### Calculated minimum direct gaps of crystals of two elements

We compute the minimum direct gaps of 9 crystals of two elements with WC+SOC, using GPAW 26.7.0, and collect the results in the table below. A preceding relaxation with PBEsol provides the crystal structures used here. We derive the mean atomic mass from each formula, independently of the calculations.

```
crystal     structure  minimum direct gap (eV)  mean atomic mass (u)
BN           wurtzite                      8.2                    12
SiC       zinc blende                      4.5                    20
AlN          wurtzite                      4.1                    20
ScN          P6_3/mmc                      1.1                    29
GaN          wurtzite                      2.0                    42
GaN       zinc blende                      1.8                    42
Li2Te    antifluorite                      2.8                    47
SiGe      zinc blende                      1.6                    50
SnC       zinc blende                      0.7                    65
```

A larger minimum direct gap mostly goes with a lower mean atomic mass in this set. Li2Te and ScN illustrate a departure: the minimum direct gap is 2.8 eV for Li2Te and 1.1 eV for ScN, but the mean atomic mass of Li2Te (47 u) is higher than that of ScN (29 u). The series BN 8.2 eV, AlN 4.1 eV, GaN (wurtzite) 2.0 eV differs in one element only, taken down a group, and shows a minimum direct gap that falls throughout.